Calculated elastic constant C11, minimum optical phonon frequency and density of crystals that contain molybdenum

Listed below are 16 crystals that contain molybdenum together with their elastic constant C11, minimum optical phonon frequency and density. These values were obtained from calculations with PET-MAD-S 1.6 performed in UPET 0.3.1.

```
crystal	C11 (GPa)	min. optical phonon at Γ (cm⁻¹)	density (g/cm³)
VMoC2 (R-3m)	442.4	-33.98	7.34
CaMoGeO6 (P312)	260.0	-27.06	4.57
CsLaMoO5 (P4/nmm)	103.7	40.70	4.90
MoSn3S8 (R-3m)	68.9	47.54	4.15
Zr3WMo2N6 (P3m1)	389.0	76.24	9.04
Zr2Mo3N5 (P-6m2)	444.6	78.77	8.18
Mo2P2O (R-3m)	182.9	81.18	4.95
Mg2MoAs2F (P-6m2)	111.0	82.73	4.62
Ta2MoN3 (P-6m2)	518.4	107.14	13.11
HfMoC2 (P4/mmm)	423.4	111.09	11.05
Ti2MoCN2 (P3m1)	429.8	112.68	6.47
WMoC (R3m)	456.1	118.88	13.17
InMo3 (Fm-3m)	217.6	131.90	10.00
HfMoN2 (P-3m1)	386.9	140.77	11.34
BaMoO3 (cubic perovskite)	290.5	144.94	7.08
NbMo2 (I4/mmm)	304.5	161.35	9.57
```

A tendency was apparent for the elastic constant C11 to be higher in crystals whose density was higher. This did not hold for InMo3 and Ti2MoCN2. The density of InMo3, 10.00 g/cm³, exceeded that of Ti2MoCN2, 6.47 g/cm³, but the elastic constant C11 of InMo3 was lower, at 217.6 GPa against 429.8 GPa. Among the crystals in the table, 4 contain oxygen. Their mean density was 5.38 g/cm³, while that of the others was 9.00 g/cm³. In the table of phonon frequencies, negative values denoted imaginary frequencies, which indicated that the structure was not stable in the form considered. The calculations themselves did not show that all the crystals were attainable, and some were known only as theoretical structures.